We calculated the minimum direct gaps of 13 crystals that contain oxygen with r2SCAN+D3(BJ) in GPAW, and the results are listed below. For the geometry, we relied on structures that had already been relaxed with PBE. The mean atomic mass is included for reference and follows from the formula alone.

| crystal | minimum direct gap (eV) | mean atomic mass (u) |
|---|---|---|
| NaHO (P2_1/m) | 3.5 | 13 |
| SiO2 (P3_221) | 6.7 | 20 |
| SiO2 (P3_121) | 6.7 | 20 |
| Si2GeO6 (C222) | 5.2 | 25 |
| SiGeN2O (P2_1) | 4.2 | 29 |
| GeO2 (R32) | 3.8 | 35 |
| ZnO (P4_2/mnm) | 1.1 | 41 |
| ZnO (zinc blende) | 1.1 | 41 |
| NaLaSn2O6 (Fm-3m) | 2.1 | 50 |
| SnO2 (R32) | 2.6 | 50 |
| In2CdO4 (spinel) | 1.4 | 58 |
| RbKBi2O4 (C2) | 2.3 | 76 |
| BaO (rock salt) | 2.5 | 77 |

On the whole, crystals with a higher mean atomic mass have a smaller minimum direct gap, though not every pair follows this. Not every crystal fits, though. BaO has a higher mean atomic mass than ZnO (P4_2/mnm) (77 u against 41 u), yet a larger minimum direct gap (2.5 eV against 1.1 eV).

RbKBi2O4 is a further exception. Its mean atomic mass is higher than that of ZnO (zinc blende) (76 u against 41 u), yet its minimum direct gap is larger than that of ZnO (zinc blende) (2.3 eV against 1.1 eV). The 4 crystals that contain silicon have a mean minimum direct gap of 5.7 eV. The others average 2.3 eV.